**Work function, density of states near the Fermi level, surface energy and mean nearest-neighbour distance of films that contain carbon: calculated values**

This exercise uses calculated data for 8 films that contain carbon. The table gives work function, density of states near the Fermi level, surface energy and mean nearest-neighbour distance, obtained with r2SCAN in the unnamed plane-wave code.

```
crystal         crystal structure    film  work function (eV)  DOS within 0.2 eV of the Fermi level (states/eV per atom)  surface energy (J/m²)  mean nearest-neighbour distance (Å)
Si3C(11-20)                   R3m  16.5 Å               4.763                                                       0.18                  0.806                                 2.00
TiTaC2(110)                P4/mmm  11.0 Å               3.629                                                       0.29                  1.706                                 2.13
TaNb3V2C6(100)               C2/m  13.8 Å               4.058                                                       0.43                  3.101                                 2.10
W2C(010)                     Pbcn  12.1 Å               4.353                                                       0.50                  3.234                                 2.08
Zr2AlC(10-10)            P6_3/mmc   8.5 Å               3.788                                                       0.56                  2.220                                 2.39
TiTaAlC(11-20)              P-3m1   4.6 Å               3.821                                                       0.57                  2.741                                 2.23
Ti2SiC(010)                Pmc2_1   9.4 Å               4.306                                                       0.57                  2.265                                 2.19
TaWC(11-20)                  P3m1   7.7 Å               3.917                                                       0.66                  3.654                                 2.10
```

For Si3C(11-20) the work function is 4.763 eV, the largest value in the table. For TiTaC2(110) it is 3.629 eV, the smallest value. The work function and the mean nearest-neighbour distance are roughly opposed here. A larger work function generally comes with a smaller mean nearest-neighbour distance. TiTaAlC(11-20) and TiTaC2(110) run against this tendency. Although TiTaAlC(11-20) has the larger work function (3.821 eV, compared with 3.629 eV for TiTaC2(110)), its mean nearest-neighbour distance of 2.23 Å is larger than the 2.13 Å of TiTaC2(110). The mean work function depends on the group. It is 3.856 eV for the 4 crystals that contain tantalum. It is 4.303 eV for those that do not.